This table gives the minimum direct gaps of 9 crystals that contain magnesium. The values come from HSE06@PBE calculations run in GPAW 26.7.0. Atomic positions and cells were relaxed beforehand with PBEsol. No calculation was needed for the mean atomic mass. The formula determines it.

```
crystal,structure,minimum direct gap (eV),mean atomic mass (u)
NaLaMg4Sb4,P2/m,0.934,74.62
MgZn2Cd3S6,P3m1,2.439,57.05
MgNb2O6,P2/c,2.702,34.01
MgCdGeSnO6,R3,3.234,42.40
MgZnAl4S8,F-43m,3.481,32.44
Mg3CdS4,Amm2,3.576,39.20
MgZnO2,C2,3.691,30.42
MgNb2O6,P2_12_12,5.028,34.01
Na2MgCl4,Pbam,6.411,30.30
```

The minimum direct gap and the mean atomic mass tend to move in opposite directions. Where the minimum direct gap is larger, the mean atomic mass is mostly lower. Mg3CdS4 and MgNb2O6 (P2/c) form an exception. The minimum direct gap of Mg3CdS4 is 3.576 eV, against 2.702 eV for MgNb2O6 (P2/c). The mean atomic mass of Mg3CdS4 is 39.20 u, which is higher than the 34.01 u of MgNb2O6 (P2/c). The largest minimum direct gap in the table belongs to Na2MgCl4, at 6.411 eV. The smallest belongs to NaLaMg4Sb4, at 0.934 eV.

Not every crystal listed here is known to be synthesizable. Some exist only as calculated structures.